Listed below are the substitution energy and density of states near the Fermi level of 7 point defects in crystals that contain carbon, as calculated using PBEsol and the ABINIT code.

| crystal | crystal structure | defect | substitution energy (eV) | DOS within 0.4 eV of the Fermi level (states/eV per atom) |
|---|---|---|---|---|
| Ti2AlC | P6_3/mmc | Ta-doped, cell of 32 atoms | 0.11 | 0.39 |
| VAlC2 | P3m1 | W-doped, +2% biaxial strain in the (0001) plane, cell of 32 atoms | 0.38 | 0.36 |
| Zr2Hf2CN3 | R3m | Sc-doped, cell of 32 atoms | -0.05 | 0.27 |
| MoSiC2 | P3m1 | Ga-doped, cell of 32 atoms | 1.66 | 0.40 |
| TaNbSi2C4 | P3m1 | Ga-doped, cell of 32 atoms | 0.77 | 0.35 |
| Ta4NbC5 | C2/m | W-doped, cell of 30 atoms | 1.69 | 0.33 |
| SiC | Pmma | P-doped, cell of 32 atoms | 1.54 | 0.20 |

A comparison of the substitution energy with the density of states near the Fermi level reveals no clear trend for the crystals listed. The density of states near the Fermi level ranges from 0.20 states/eV per atom for P-doped SiC to 0.40 states/eV per atom for Ga-doped MoSiC2.

All defects are neutral, and their energies refer to the exchange of atoms with the pure elements.